Listed below are the maximum atomic spin moment and density of states near the Fermi level of 11 crystals of four elements, as calculated with PBE using GPAW with local orbitals. Unlike the other columns, the mean atomic mass is not obtained from the calculations but from the formula of each crystal.

| crystal | structure | max. spin moment of an atom (μB) | DOS within 0.2 eV of the Fermi level (states/eV per atom) | mean atomic mass (u) |
|---|---|---|---|---|
| MnCu2SnS4 | I-42m | 4.1 | 0.126 | 53.62 |
| Mn2BeSeS2 | P3m1 | 4.2 | 0.286 | 43.66 |
| MnIrBi2O6 | P4mm | 3.8 | 0.362 | 76.11 |
| Mn4AlGaB4 | C2/m | 0.4 | 0.555 | 35.97 |
| Mn4AlGaC4 | C2/m | 2.3 | 0.666 | 36.45 |
| CoIrBi2O6 | P4mm | 2.2 | 0.705 | 76.51 |
| Co2Cu4PdPt | P4mm | 1.8 | 0.725 | 84.19 |
| Mn4AlGaP4 | C2/m | 0.6 | 0.850 | 44.04 |
| InCoAu2Sn | P3m1 | 1.7 | 0.863 | 137.28 |
| InCoAu2Bi | P3m1 | 1.7 | 0.888 | 155.33 |
| InCoAu2Sb | P3m1 | 1.7 | 0.964 | 137.89 |

In general, a larger maximum atomic spin moment is accompanied by a lower density of states near the Fermi level. Counter to this tendency, the density of states near the Fermi level of Co2Cu4PdPt (0.725 states/eV per atom) is higher than that of Mn4AlGaB4 (0.555 states/eV per atom), even though the maximum atomic spin moment of Co2Cu4PdPt is larger (1.8 μB vs 0.4 μB). Another deviation is observed for InCoAu2Bi and Mn4AlGaP4. The larger maximum atomic spin moment is obtained for InCoAu2Bi (1.7 μB, against 0.6 μB for Mn4AlGaP4), but the density of states near the Fermi level of InCoAu2Bi, 0.888 states/eV per atom, is higher than the value of 0.850 states/eV per atom obtained for Mn4AlGaP4. When the crystals are divided according to whether they contain gallium, the mean maximum atomic spin moment is 1.1 μB for the 3 that do and 2.6 μB for those that do not.